Table: maximum shift of a host atom, outward shift of the neighbours and density of states near the Fermi level for point defects in crystals that contain beryllium

The table below lists the maximum shift of a host atom, outward shift of the neighbours and density of states near the Fermi level of 8 point defects in crystals that contain beryllium, all calculated with r2SCAN in VASP.

| crystal | crystal structure | defect | max. shift of a host atom (Å) | mean outward shift of neighbours (Å) | DOS within 0.4 eV of the Fermi level (states/eV per atom) |
|---|---|---|---|---|---|
| ScBe5 | P6/mmm | Be vacancy (6-fold site), cell of 35 atoms | 0.15 | 0.010 | 0.29 |
| LiBeCuIr | F-43m | Be-on-Ir antisite, cell of 32 atoms | 0.10 | 0.020 | 0.24 |
| HfBe2 | P6/mmm | Hf vacancy, cell of 35 atoms | 0.12 | 0.024 | 0.50 |
| TiBe12 | I4/mmm | Be vacancy (10-fold site), cell of 25 atoms | 0.08 | -0.018 | 0.21 |
| Be2AlGaIr4 | R-3m | Be-on-Ga antisite, cell of 32 atoms | 0.06 | -0.054 | 0.34 |
| Ti3Be2Ga | P-3m1 | Ga-on-Be antisite, cell of 36 atoms | 0.57 | 0.036 | 0.66 |
| BeAu | P2_13 | Be-on-Au antisite, cell of 32 atoms | 0.17 | 0.029 | 0.20 |
| ZrHfBe10 | P6/mmm | Hf-on-Be antisite (site 2 of 3), cell of 36 atoms | 0.20 | 0.194 | 0.25 |

- On the whole, the maximum shift of a host atom and the outward shift of the neighbours go up together: a larger maximum shift of a host atom tends to come with a larger outward shift of the neighbours.
- The Be vacancy in ScBe5 and the Be-on-Ir antisite in LiBeCuIr go the other way. Although the maximum shift of a host atom of the Be vacancy in ScBe5 (0.15 Å) is larger than that of the Be-on-Ir antisite in LiBeCuIr (0.10 Å), the outward shift of the neighbours of the Be vacancy in ScBe5 (0.010 Å) is smaller than that of the Be-on-Ir antisite in LiBeCuIr (0.020 Å).
- The largest maximum shift of a host atom in the table belongs to the Ga-on-Be antisite in Ti3Be2Ga (0.57 Å), the smallest maximum shift of a host atom to the Be-on-Ga antisite in Be2AlGaIr4 (0.06 Å).